# Table of outward shift of the neighbours and maximum shift of a host atom for point defects in crystals that contain magnesium

UPET 0.3.1 was used to calculate outward shift of the neighbours and maximum shift of a host atom at the PET-OMat-S level for 13 point defects in crystals that contain magnesium, and the table reports the values obtained.

| crystal | crystal structure | defect | mean outward shift of neighbours (Å) | max. shift of a host atom (Å) |
|---|---|---|---|---|
| MgCo2O4 | spinel | Co vacancy, cell of 27 atoms | 0.206 | 0.31 |
| MgCdS2 | P3m1 | Cd vacancy, cell of 35 atoms | -0.068 | 0.12 |
| YMg2 | P6_3/mmc | Y-on-Mg antisite (site 2 of 2), cell of 36 atoms | 0.076 | 0.09 |
| Mg7ZnS8 | Cmmm | S vacancy (site 2 of 3), cell of 31 atoms | -0.097 | 1.22 |
| NaMgAs | P4/nmm | Mg-on-Na antisite, −2.4% biaxial strain in the (001) plane, cell of 24 atoms | -0.018 | 0.09 |
| Mg2SeS | R3m | Mg vacancy (next to 1 S and 3 Se), cell of 31 atoms | 0.038 | 0.08 |
| CaMg2 | P6_3/mmc | Mg vacancy (12-fold site), cell of 35 atoms | -0.018 | 0.08 |
| Mg5Hg3 | P6_3/mcm | Hg-on-Mg antisite (5-fold site), cell of 32 atoms | -0.029 | 0.21 |
| Mg6NiO8 | Fm-3m | Ni-on-Mg antisite, cell of 30 atoms | 0.003 | 0.01 |
| Mg4P2Se | P4/mmm | P vacancy, cell of 27 atoms | 0.208 | 0.22 |
| Mg3MnTe4 | P-4m2 | Te vacancy (next to 4 Mg), cell of 31 atoms | -0.255 | 0.69 |
| Mg2TaMoO6 | R3 | Mg-on-Ta antisite, cell of 40 atoms | 0.131 | 0.20 |
| MgZn3SeS3 | R3m | Zn vacancy (next to 3 S and 1 Se), cell of 31 atoms | -0.014 | 0.21 |

No clear relation between maximum shift of a host atom and outward shift of the neighbours is seen in this table. Splitting the table into the 3 crystals that contain oxygen and the remainder gives mean outward shifts of the neighbours of 0.113 Å and -0.018 Å, respectively. Outward shift of the neighbours ranges from -0.255 Å for the Te vacancy in Mg3MnTe4 to 0.208 Å for the P vacancy in Mg4P2Se.